The table below lists the band gap, refractive index and birefringence of 12 crystals that contain oxygen, calculated with AK13 in VASP. The atomic positions and cell shapes had already been relaxed with r2SCAN, not with the method used for these calculations.

```json
[
  {"crystal": "Al2AgAuO4", "structure": "P-6m2", "band gap (eV)": 0.884, "long-wavelength refractive index": 2.437, "birefringence, extraordinary less ordinary index": -0.274},
  {"crystal": "LiAl2AgO4", "structure": "P-6m2", "band gap (eV)": 2.905, "long-wavelength refractive index": 1.915, "birefringence, extraordinary less ordinary index": -0.176},
  {"crystal": "ZrO2", "structure": "P4_2/nmc", "band gap (eV)": 4.505, "long-wavelength refractive index": 2.268, "birefringence, extraordinary less ordinary index": -0.143},
  {"crystal": "ZrHfO4", "structure": "P-4m2", "band gap (eV)": 4.772, "long-wavelength refractive index": 2.204, "birefringence, extraordinary less ordinary index": -0.124},
  {"crystal": "HfO2", "structure": "P4_2/nmc", "band gap (eV)": 5.390, "long-wavelength refractive index": 2.139, "birefringence, extraordinary less ordinary index": -0.103},
  {"crystal": "HfCdO3", "structure": "R-3", "band gap (eV)": 4.347, "long-wavelength refractive index": 1.996, "birefringence, extraordinary less ordinary index": -0.093},
  {"crystal": "Ca2ZnO3", "structure": "P-3m1", "band gap (eV)": 4.344, "long-wavelength refractive index": 1.939, "birefringence, extraordinary less ordinary index": -0.038},
  {"crystal": "Ca2CdO3", "structure": "P-3m1", "band gap (eV)": 3.627, "long-wavelength refractive index": 1.946, "birefringence, extraordinary less ordinary index": -0.031},
  {"crystal": "Ca2MgO3", "structure": "P-3m1", "band gap (eV)": 5.278, "long-wavelength refractive index": 1.810, "birefringence, extraordinary less ordinary index": -0.001},
  {"crystal": "BaSnO3", "structure": "cubic perovskite", "band gap (eV)": 1.660, "long-wavelength refractive index": 2.045, "birefringence, extraordinary less ordinary index": 0.000},
  {"crystal": "Ca3HfSnO7", "structure": "I4mm", "band gap (eV)": 4.237, "long-wavelength refractive index": 1.905, "birefringence, extraordinary less ordinary index": 0.050},
  {"crystal": "CdSiO3", "structure": "R-3", "band gap (eV)": 3.561, "long-wavelength refractive index": 1.890, "birefringence, extraordinary less ordinary index": 0.102}
]
```

Al2AgAuO4 has the highest refractive index in the set, at 2.437, while the lowest refractive index belongs to Ca2MgO3, at 1.810. In this set, a higher birefringence generally comes with a lower refractive index, although the relation is not strict. The trend has exceptions. BaSnO3 has a higher birefringence than LiAl2AgO4 (0.000 against -0.176), yet its refractive index, 2.045, is higher than that of LiAl2AgO4, 1.915.